## Crystals that contain mercury: elastic constant C11 and maximum zone-centre phonon frequency without LO shift

We calculated the elastic constant C11 and maximum zone-centre phonon frequency without LO shift of 9 crystals that contain mercury. The method was PET-OMat-S, and the program was UPET 0.3.1.

| crystal | structure | C11 (GPa) | max. phonon at Γ, no LO shift (cm⁻¹) |
|---|---|---|---|
| NaHgSb | P4/nmm | 30.83 | 145.2 |
| Mn5HgTe4Se2 | P3m1 | 48.85 | 213.2 |
| HgPbTe2 | R-3m | 49.61 | 100.8 |
| Hg5TeSe2S2 | R3m | 59.78 | 238.8 |
| Hg6TeSeS4 | P3m1 | 61.65 | 263.5 |
| Hg5TeSe4 | I-4m2 | 64.02 | 149.0 |
| MgZrHg6 | P-6m2 | 64.03 | 173.0 |
| Zn2HgTe3 | I-4m2 | 67.92 | 174.8 |
| Ca2Hg3Ge | R-3m | 73.36 | 161.3 |

Of all crystals here, Hg6TeSeS4 has the highest maximum zone-centre phonon frequency without LO shift. Its value is 263.5 cm⁻¹. The lowest maximum zone-centre phonon frequency without LO shift belongs to HgPbTe2, with 100.8 cm⁻¹. The elastic constant C11 does not follow the maximum zone-centre phonon frequency without LO shift in any clear way here.